## A table of films that contain silicon with their ionisation energy and band gap

In this exercise we examine 10 films that contain silicon. The table reports their ionisation energy and band gap, each calculated with PBE as implemented in VASP. The structures on which these results rest had been relaxed with r2SCAN beforehand.

| crystal | crystal structure | film | ionisation energy (eV) | band gap (eV) |
|---|---|---|---|---|
| Si5Ge(100) | Imm2 | 3.9 Å, H-capped | 5.05 | 2.090 |
| ZrSiO4(110) | I4_1/amd | 4.7 Å | 7.73 | 3.901 |
| SiGe(10-10) | P6_3mc | 6.8 Å, H-capped | 4.52 | 0.984 |
| Si2Ge3Sn(100) | I-4m2 | 6.1 Å, H-capped | 4.43 | 1.022 |
| Si2Ge2Br(0001) | – | 13 Å, H-capped, Br at the surface | 5.35 | 0.457 |
| LaTaSiGeO8(100) | I-4m2 | 10.4 Å | 6.81 | 2.597 |
| SiSn(10-10) | wurtzite | 3.7 Å, H-capped | 4.88 | 1.473 |
| SiGe5(100) | I-4m2 | 8.0 Å, H-capped | 4.42 | 1.180 |
| Y2Si2O7(010) | P2_1/c | 10.8 Å | 6.37 | 4.185 |
| SiO2(001) | rutile | 8.0 Å | 6.71 | 2.648 |

The band gap is largest for Y2Si2O7(010), which reaches 4.185 eV, and smallest for Si2Ge2Br(0001), which has 0.457 eV. A larger band gap is generally accompanied by a higher ionisation energy in this table. Consider, as a counterexample, SiGe5(100) and Si2Ge2Br(0001). The band gap is 1.180 eV for SiGe5(100) and 0.457 eV for Si2Ge2Br(0001), whereas the ionisation energy is 4.42 eV and 5.35 eV, so the ionisation energy of SiGe5(100) is lower despite its larger band gap. A further exception should be recorded. Of Y2Si2O7(010) and LaTaSiGeO8(100), it is Y2Si2O7(010) that has the larger band gap (4.185 eV, compared with 2.597 eV for LaTaSiGeO8(100)). Nevertheless, its ionisation energy is lower, with 6.37 eV for Y2Si2O7(010) and 6.81 eV for LaTaSiGeO8(100).